**Refractive index, mean nearest-neighbour distance, Debye temperature and bulk modulus across crystals of space group Pm-3m that contain fluorine, calculated values**

Below are the refractive index, mean nearest-neighbour distance, Debye temperature and bulk modulus for 16 crystals of space group Pm-3m that contain fluorine. All values come from PBEsol calculations that I ran in VASP.

```
crystal	long-wavelength refractive index	mean nearest-neighbour distance (Å)	elastic Debye temperature (K)	bulk modulus (GPa)
Ba3CdF8	1.59	2.479	264.47	71.10
SrPb3F8	1.76	2.519	251.15	76.13
Cs3LiF4	1.53	2.884	197.24	28.13
Rb4BrF3	1.49	3.054	189.48	20.38
Sn3PbF8	1.94	2.515	256.41	79.11
Na3LiF4	1.39	2.258	522.71	53.68
K4BrF3	1.46	2.904	258.46	22.99
K4IF3	1.48	3.041	222.82	18.89
K4ClF3	1.45	2.826	293.78	26.11
Rb3NaF4	1.45	2.732	256.30	31.86
Li4ClF3	1.54	2.190	596.04	55.06
CdPb3F8	1.83	2.425	240.86	84.19
Na4H3F	1.67	2.369	493.26	29.53
CsNa3F4	1.44	2.624	293.98	34.56
Rb4ClF3	1.48	2.976	207.07	22.88
Li4Cl3F	1.69	2.441	467.55	39.12
```

- Bulk modulus and mean nearest-neighbour distance broadly move in opposite directions. Most crystals with a higher bulk modulus have a smaller mean nearest-neighbour distance.
- One exception is SrPb3F8: its bulk modulus is higher than that of Na4H3F (76.13 GPa against 29.53 GPa), yet its mean nearest-neighbour distance is larger (2.519 Å against 2.369 Å).
- Crystals that contain lead (3 of them) average 79.81 GPa in bulk modulus, while the remaining ones average 34.95 GPa.
- I find the highest bulk modulus for CdPb3F8, 84.19 GPa, and the lowest bulk modulus for K4IF3, 18.89 GPa.